### Density, minimum direct gap and formation energy of crystals of three elements

The following table gives calculated density, minimum direct gap and formation energy for 13 crystals of three elements. The calculations used r2SCAN and were carried out with VASP 6.6.1.

| crystal | density (g/cm³) | minimum direct gap (eV) | formation energy (eV/atom) |
|---|---|---|---|
| Zn3SeS2 (P6_3mc) | 4.558 | 2.187 | −0.923 |
| TaNbO5 (P2_1/m) | 6.027 | 3.329 | −3.019 |
| CsZn4As3 (P4/mmm) | 5.525 | 0.199 | −0.407 |
| Na4PbO3 (Cc) | 4.222 | 2.598 | −1.445 |
| GeSe2O6 (P2_1/c) | 4.257 | 4.737 | −1.161 |
| GaInSe2 (I222) | 5.445 | 0.225 | −0.510 |
| KGaTe2 (I-42d) | 4.154 | 1.798 | −0.812 |
| Al5B2P7 (R3m) | 2.458 | 1.485 | −0.442 |
| Ti2Pb3O7 (I4/mmm) | 8.605 | 2.213 | −2.310 |
| BiOF (P4/nmm) | 9.305 | 3.723 | −1.972 |
| CsSrCl3 (cubic perovskite) | 2.981 | 5.934 | −2.605 |
| RuWO4 (I4_1md) | 8.783 | 0.643 | −1.789 |
| Ag2HgI4 (I-4) | 5.753 | 1.555 | −0.469 |

CsSrCl3 shows the largest minimum direct gap in the set, 5.934 eV, while CsZn4As3 shows the smallest, 0.199 eV. A larger minimum direct gap goes, for most of the crystals, with a lower formation energy. GeSe2O6 and Ti2Pb3O7 run against the tendency: with a minimum direct gap of 4.737 eV against 2.213 eV, GeSe2O6 has the larger minimum direct gap, whereas its formation energy, −1.161 eV/atom against −2.310 eV/atom, is higher. A similar minimum direct gap does not imply a similar formation energy: Zn3SeS2 (2.187 eV, −0.923 eV/atom) and Ti2Pb3O7 (2.213 eV, −2.310 eV/atom) are an example.